# Crystals of space group Pm: density of states near the Fermi level and volume per atom

Table lists 8 crystals of space group Pm with density of states near the Fermi level and volume per atom, calculated with PBE in VASP 6.6.1.

```
crystal     DOS within 0.2 eV of the Fermi level (states/eV per atom)  volume per atom (Å³)
CrCoNi2B4                                                       0.515                   8.1
HfCo2PtSi4                                                      0.443                  13.9
Ti3NiSi4                                                        0.559                  14.2
HfTi2WSi4                                                       0.544                  15.3
Nb2GaCoS2                                                       0.431                  15.5
Hf2TaNiSi4                                                      0.445                  15.6
NiPtIr2Ge4                                                      0.196                  15.7
PdPtSiGe                                                        0.263                  16.0
```

Range of volume per atom: from 8.1 Å³ for CrCoNi2B4 to 16.0 Å³ for PdPtSiGe. Where the volume per atom is larger, the density of states near the Fermi level is mostly lower. Exception: Ti3NiSi4 has the larger volume per atom (14.2 Å³ vs 8.1 Å³ for CrCoNi2B4), but its density of states near the Fermi level is higher (0.559 states/eV per atom vs 0.515 states/eV per atom). Similar volume per atom, different density of states near the Fermi level: Hf2TaNiSi4 (15.6 Å³, 0.445 states/eV per atom) and NiPtIr2Ge4 (15.7 Å³, 0.196 states/eV per atom). Crystals that contain cobalt: 3, mean volume per atom 12.5 Å³. All others: mean 15.4 Å³. As is usual for PBE, volumes are slightly overestimated and densities correspondingly slightly underestimated.